Here we collect the density of states near the Fermi level, distance to the site's neighbours, change in volume per atom and substitution energy of 18 germanium-doped crystals. The values come from calculations with PBEsol, run in VASP.

```
crystal     crystal structure                                                             defect  DOS within 0.4 eV of the Fermi level (states/eV per atom)  mean distance to neighbours (Å)  change in volume (%)  substitution energy (eV)
CaSi                     Cmcm                                         Ge-doped, cell of 32 atoms                                                       0.42                            2.495                  0.25                     -0.22
MnCo2Si               Heusler                                         Ge-doped, cell of 32 atoms                                                       0.39                            2.441                  0.64                      0.85
CrAlB3                     Cm                                         Ge-doped, cell of 30 atoms                                                       0.27                            2.046                  4.16                      1.59
Ta6Ni16Si7              Fm-3m                                         Ge-doped, cell of 29 atoms                                                       0.64                            2.286                  0.75                      1.15
TaMoCN                    R3m                                         Ge-doped, cell of 28 atoms                                                       0.39                            2.505                  4.37                      2.77
ZnSiP2                    R3m                                         Ge-doped, cell of 28 atoms                                                       0.26                            2.341                  0.75                      1.73
Sc2AlSi2               P4/mbm                                         Ge-doped, cell of 30 atoms                                                       0.43                            2.637                  0.06                      0.73
CoNiSi4                P4/mmm  Ge-doped, −1% biaxial strain in the (001) plane, cell of 24 atoms                                                       0.19                            2.338                  0.69                      0.72
LaIrSi3                  I4mm                                         Ge-doped, cell of 25 atoms                                                       0.32                            2.608                  0.66                      0.21
Mg4PbAs2P2             P4/mmm                                         Ge-doped, cell of 36 atoms                                                       0.45                            3.179                  0.07                     -0.02
Nb2AsC               P6_3/mmc                                         Ge-doped, cell of 32 atoms                                                       0.35                            2.665                 -0.05                      0.43
Ti2Al9W                P4/mmm                                         Ge-doped, cell of 24 atoms                                                       0.61                            2.810                 -0.01                      0.43
SrHfSb2                  R-3m                                         Ge-doped, cell of 28 atoms                                                       0.27                            2.952                 -1.02                      0.67
Al5Cu                   P-3m1                                         Ge-doped, cell of 24 atoms                                                       0.39                            2.778                  0.26                      0.34
W2MoSi6                  Fmmm                                         Ge-doped, cell of 27 atoms                                                       0.13                            2.637                  0.63                      0.71
SiSn                     P3m1                                         Ge-doped, cell of 24 atoms                                                       0.17                            2.520                  0.65                     -0.14
TiAl                   P4/mmm                                         Ge-doped, cell of 32 atoms                                                       0.86                            2.798                 -0.44                     -0.42
CaPd2Si2               I4/mmm                                         Ge-doped, cell of 25 atoms                                                       0.51                            2.499                  0.76                      0.25
```

The substitution energy and the density of states near the Fermi level show no clear relation in this table. We can split the table in two. The 5 crystals that contain aluminium average 0.51 states/eV per atom in density of states near the Fermi level. The others average 0.35 states/eV per atom. In this table, the density of states near the Fermi level of Ge-doped TiAl is the highest, at 0.86 states/eV per atom. That of Ge-doped W2MoSi6 is the lowest, at 0.13 states/eV per atom. The defects are neutral. Their energies are for atoms exchanged with the pure elements.